This table holds the band gap, transverse speed of sound and volume per atom of 10 crystals of space group Amm2. All values were computed in VASP 6.6.1 at the PBE level.

```
crystal,band gap (eV),transverse speed of sound (km/s),volume per atom (Å³)
Li8SiGeO8,4.47,4.377,9.5
K5PS4Cl2,2.77,1.869,32.1
Mg3ZnTeS3,1.64,2.531,24.7
Mg4TeS3,1.61,2.581,25.6
K4Ag2SbAs,1.13,1.599,33.2
TaNbN2,0.00,4.478,10.7
TaW2CN2,0.00,3.905,10.6
Ga3InSb2As2,0.00,2.338,28.3
Al4BiP3,0.00,3.193,23.5
Ga4SbAsP2,0.00,2.911,23.7
```

No crystal here has a transverse speed of sound above that of TaNbN2, which is 4.478 km/s, and none has one below that of K4Ag2SbAs, which is 1.599 km/s. On the whole, the volume per atom falls as the transverse speed of sound rises: where the transverse speed of sound is higher, the volume per atom tends to be smaller. This does not hold for Mg4TeS3 against Mg3ZnTeS3. With 2.581 km/s its transverse speed of sound is higher than the 2.531 km/s of Mg3ZnTeS3, but its volume per atom is larger: 25.6 Å³ compared with 24.7 Å³. The 3 crystals that contain arsenic have a mean transverse speed of sound of 2.283 km/s, the others one of 3.276 km/s. Compared with measurement, band gaps from PBE are usually too small. Whether every crystal listed here can actually be made is not something these calculations tell us. Some are known only on paper.